Table of minimum optical phonon frequency and volume per atom, calculated with PET-OMat-S in UPET 0.3.1, covering 9 crystals that contain silicon. Mean atomic mass comes straight from the formula, not from the calculations.

```
crystal,mean atomic mass (u),min. optical phonon at Γ (cm⁻¹),volume per atom (Å³)
ZnFe2Co4Si (R-3m),55.1,146.6,11.312
LaRu2Si2 (I4/mmm),79.4,117.0,17.958
ZrHf2NbSi4 (Pmmm),81.7,-58.8,17.383
HfSi2GeO8 (P3m1),36.3,-122.7,21.169
WSiO5 (Pm),41.7,131.2,14.123
ZrHfTi2Si4 (Pmmm),59.7,-60.4,16.417
Hf3SiO4 (Imm2),78.4,-198.2,12.739
ZrTiSi2Ge2 (F222),56.8,109.7,16.449
ZrSi5Ge6 (P3m1),55.6,-26.7,23.023
```

The largest volume per atom in the table is that of ZrSi5Ge6 (23.023 Å³), the smallest that of ZnFe2Co4Si (11.312 Å³). No clear trend links the minimum optical phonon frequency to the volume per atom here. Matching volume per atom does not mean matching minimum optical phonon frequency here. ZrHfTi2Si4 (16.417 Å³) has a minimum optical phonon frequency of −60.4 cm⁻¹, ZrTiSi2Ge2 (16.449 Å³) one of 109.7 cm⁻¹.

The table gives imaginary frequencies as negative numbers. A structure with such a mode is not stable in this form. Caution: some of these crystals exist only on paper, and the calculations cannot tell which of them can be made.